The following table gives work function and surface energy for 7 films with (100) faces, as calculated by VASP at the r2SCAN level.

```
crystal	crystal structure	film	work function (eV)	surface energy (J/m²)
HfCo4Ge6(100)	I-42m	9.2 Å	4.54	1.8
ReGe2(100)	C2/m	12.0 Å	4.72	1.7
PdIrGe(100)	P4/nmm	5.8 Å	4.94	1.6
Sc2InNi2(100)	P4/mbm	3.5 Å	3.15	1.5
LaScGe(100)	I4/mmm	6.5 Å	3.20	1.2
SrAl4(100)	I4/mmm	13.2 Å	3.65	0.8
Sr2As(100)	I4/mmm	11.9 Å	2.45	0.5
```

Of all entries, HfCo4Ge6(100) has the highest surface energy, at 1.8 J/m², and Sr2As(100) the lowest, at 0.5 J/m². A higher surface energy mostly goes with a larger work function. HfCo4Ge6(100) and PdIrGe(100) do not follow this tendency. The surface energy of HfCo4Ge6(100) is higher (1.8 J/m² vs. 1.6 J/m²), yet its work function is smaller than that of PdIrGe(100) (4.54 eV vs. 4.94 eV). Likewise, Sc2InNi2(100) (surface energy 1.5 J/m², work function 3.15 eV) and SrAl4(100) (surface energy 0.8 J/m², work function 3.65 eV) do not follow the tendency: Sc2InNi2(100) has the higher surface energy, but its work function is smaller. For the 4 entries that contain germanium, the mean surface energy is 1.6 J/m². It is 0.9 J/m² for all other entries.